For 13 crystals of space group P-43m, band gaps were calculated with VASP at the HSE06 level, and the results are collected below. Before these calculations, all structures were relaxed with PBE. Mean atomic masses were taken from the formulas, not from the calculations.

```
crystal      band gap (eV)  mean atomic mass (u)
GaIn3Bi4               0.0                   156
CdHg3Se4               0.2                   129
In4Sb3As               0.0                   112
Ga4BiSb3               0.0                   107
HfSn3C4                2.8                    73
Si3Ge4Pb               0.4                    73
NaLi4Tl3S4             1.5                    66
Li4ZnCd3As4            0.8                    61
Zn3CdO4                1.8                    47
NaLi4Ag3S4             2.1                    42
Li4Zn4AsP3             1.7                    38
Sc3BePS4               2.1                    34
Al4P3N                 1.3                    27
```

As a rule, a higher mean atomic mass goes along with a smaller band gap in this table. The trend does not hold for HfSn3C4 and Al4P3N. Although HfSn3C4 has the higher mean atomic mass (73 u against 27 u), its band gap is larger: 2.8 eV against 1.3 eV. Of the crystals listed, 3 contain sulfur. Their mean band gap is 1.9 eV, while the remaining ones average 0.9 eV.